Here we collect 13 films that contain oxygen. For each one the table gives the ionisation energy, electron affinity and band gap, calculated with HSE06@PBE using GPAW. We did not relax the structures with the same method. They had already been relaxed with r2SCAN.

| crystal | crystal structure | film | ionisation energy (eV) | electron affinity (eV) | band gap (eV) |
|---|---|---|---|---|---|
| BaO(001) | rock salt | 13.7 Å | 4.266 | 0.9 | 3.345 |
| YOF(100) | P4/nmm | 7.6 Å | 6.561 | 1.1 | 5.463 |
| NaHO(010) | P2_1/m | 6.7 Å | 5.609 | 1.3 | 4.291 |
| HfO2(100) | P4_2/nmc | 3.5 Å | 7.299 | 1.6 | 5.705 |
| ZrHfO4(010) | Pmmn | 7.1 Å | 7.065 | 1.6 | 5.459 |
| KBrO3(11-20) | R3m | 5.9 Å | 7.699 | 1.6 | 6.062 |
| ZrO2(100) | P4_2/nmc | 7.2 Å | 7.078 | 1.7 | 5.369 |
| BaWO4(001) | I4_1/a | 12.5 Å | 8.077 | 1.7 | 6.354 |
| Al2O3(100) | C2/m | 5.7 Å | 8.331 | 2.2 | 6.170 |
| MgO(10-10) | wurtzite | 5.7 Å | 6.876 | 2.3 | 4.550 |
| BSbO4(100) | I-4 | 9.6 Å | 7.916 | 3.5 | 4.461 |
| Nb2O5(010) | Pmmn | 19.3 Å | 6.998 | 3.8 | 3.169 |
| HfGeO4(10-10) | P6_3mc | 5.2 Å | 7.025 | 4.1 | 2.941 |

Among these crystals, BaWO4(001) has the largest band gap (6.354 eV) and HfGeO4(10-10) the smallest (2.941 eV). Crystals with a larger band gap tend to have a higher ionisation energy as well, though not in every case. An example that breaks the pattern: YOF(100) (band gap 5.463 eV, ionisation energy 6.561 eV) and BSbO4(100) (band gap 4.461 eV, ionisation energy 7.916 eV). Although the band gap of YOF(100) is larger, its ionisation energy is lower. A further counterexample: NaHO(010) has a larger band gap than HfGeO4(10-10) (4.291 eV and 2.941 eV), yet the ionisation energy of NaHO(010) is lower, at 5.609 eV against 7.025 eV for HfGeO4(10-10).